Table of mean nearest-neighbour distance, density and formation energy: crystals of two elements

Below are calculated values of the mean nearest-neighbour distance, density and formation energy for 7 crystals of two elements. The method throughout was PET-OMat-S, run in UPET.

| crystal | mean nearest-neighbour distance (Å) | density (g/cm³) | formation energy (eV/atom) |
|---|---|---|---|
| Al3Rh (Cu3Au type) | 2.738 | 5.259 | −0.5040 |
| MnPd (C2/m) | 2.665 | 8.764 | −0.1466 |
| NaHg2 (P6/mmm) | 3.119 | 8.974 | −0.2455 |
| Y3Au4 (R-3) | 2.922 | 11.024 | −0.9009 |
| CoRu2 (C2/c) | 2.573 | 11.380 | 0.0766 |
| RhRu5 (C2/m) | 2.666 | 12.155 | 0.0853 |
| ZnIr (CsCl type) | 2.628 | 15.307 | −0.1164 |

Of the crystals listed, RhRu5 has the highest formation energy, at 0.0853 eV/atom, whilst Y3Au4 has the lowest, at −0.9009 eV/atom. There is a general tendency in the table for a higher formation energy to go with a smaller mean nearest-neighbour distance, although it does not hold for every pair. It does not hold for RhRu5 against ZnIr: formation energy 0.0853 eV/atom against −0.1164 eV/atom, but mean nearest-neighbour distance 2.666 Å against 2.628 Å, so the mean nearest-neighbour distance of RhRu5 is larger.